Computed volume per atom and density for crystals of three elements

With PBE in VASP, the volume per atom and density were calculated for 14 crystals of three elements. The table collects the results. No calculation is needed for the mean atomic mass, which follows from the formula alone.

| crystal | structure | mean atomic mass (u) | volume per atom (Å³) | density (g/cm³) |
|---|---|---|---|---|
| LuBeSi4 | P6/mmm | 49 | 32.26 | 2.54 |
| KTmI4 | P4/mmm | 119 | 70.91 | 2.79 |
| K4CuPb | F-43m | 71 | 42.23 | 2.80 |
| ScInS3 | P6/mmm | 51 | 29.13 | 2.92 |
| TaAl5B | P-6m2 | 47 | 26.45 | 2.93 |
| NbVTe3 | cubic perovskite | 105 | 31.53 | 5.55 |
| MgZn4O | R3m | 50 | 14.39 | 5.80 |
| Zn3CdO | Cmmm | 65 | 18.47 | 5.84 |
| Ga2SnO4 | spinel | 46 | 12.92 | 5.92 |
| TiGeSe4 | P6/mmm | 73 | 20.03 | 6.03 |
| Ga3BSb2 | P4/mmm | 77 | 20.67 | 6.21 |
| ScZr3N4 | I-43m | 47 | 11.67 | 6.66 |
| PdWSe4 | P-6m2 | 101 | 24.43 | 6.87 |
| AlOs2As2 | I4/mmm | 111 | 17.07 | 10.84 |

- Sorting by volume per atom brings out a trend: the density is mostly lower where the volume per atom is larger, even if not in every case.
- Not every pair follows this. PdWSe4 has a larger volume per atom than MgZn4O, 24.43 Å³ against 14.39 Å³, yet its density is higher: 6.87 g/cm³ against 5.80 g/cm³.
- Although each atom of PdWSe4 takes up more room than in MgZn4O, PdWSe4 has the higher density. Its mean atomic mass of 101 u, compared with 50 u, explains this fully.
- At the top end of the density range stands AlOs2As2 with 10.84 g/cm³. The bottom end is LuBeSi4 with 2.54 g/cm³.